Calculated maximum atomic spin moments of crystals of space group P4/mmm that contain silver

The following table gives calculated values for 8 crystals of space group P4/mmm that contain silver: the maximum atomic spin moments, obtained with PBE in FLEUR MaX-R8.1. The mean atomic mass is not a result of the calculations. It follows directly from the chemical formula.

| crystal | max. spin moment of an atom (μB) | mean atomic mass (u) |
|---|---|---|
| FeAgPt2 | 3.3 | 138.5 |
| AgPtRu4 | 0.5 | 117.9 |
| CoAg | 1.9 | 83.4 |
| CoCu6Ag | 1.3 | 68.5 |
| Al2CoAg | 0.7 | 55.2 |
| MnCuAg2 | 3.9 | 83.6 |
| NiAg | 0.3 | 83.3 |
| AgIr | 0.6 | 150.0 |

Sorting the crystals by mean atomic mass leaves the maximum atomic spin moment without any clear order, so the two appear unrelated in this set. CoAg and NiAg have nearly the same mean atomic mass (83.4 u and 83.3 u), but clearly different values of maximum atomic spin moment: 1.9 μB and 0.3 μB.